The table lists the elastic constant C12 and electron–phonon coupling constant of 16 crystals that contain titanium, calculated with PBEsol in the unnamed plane-wave code.

\begin{tabular}{lrr}
\hline
crystal & C12 (GPa) & electron–phonon coupling λ \\
\hline
HfTiSi (P-62m) & 80.4 & 0.171 \\
TiNb2N3 (P-6m2) & 194.0 & 0.266 \\
TiTa3Al2C2 (P3m1) & 115.0 & 0.330 \\
Ti2CuMo (Heusler) & 134.9 & 0.335 \\
TiCu2Ag (I-4m2) & 129.0 & 0.387 \\
Ti3CdN (Pm-3m) & 105.8 & 0.424 \\
Ti3Rh2Mo (P4/mmm) & 197.2 & 0.425 \\
TiTaC2 (P4/mmm) & 208.3 & 0.476 \\
Ti2NiMo (P4/mmm) & 169.0 & 0.562 \\
TiW2 (I4/mmm) & 164.3 & 0.562 \\
TiTaCu (P4/nmm) & 135.2 & 0.582 \\
Ti5Ir3 (P4/mmm) & 200.8 & 0.639 \\
TiAlNi2 (Heusler) & 154.6 & 0.649 \\
TiTaRu2 (Heusler) & 211.8 & 0.792 \\
Ti2AlRu (P4/mmm) & 125.9 & 0.816 \\
Ti3NbN4 (Pm-3m) & 107.3 & 0.998 \\
\hline
\end{tabular}

The electron–phonon coupling constant is largest for Ti3NbN4 and smallest for HfTiSi, at 0.998 and 0.171. Sorting by electron–phonon coupling constant leaves the elastic constant C12 without any clear pattern. For Ti3CdN, electron–phonon coupling constant 0.424 and elastic constant C12 105.8 GPa, for Ti3Rh2Mo, 0.425 and 197.2 GPa: close in electron–phonon coupling constant, clearly apart in elastic constant C12.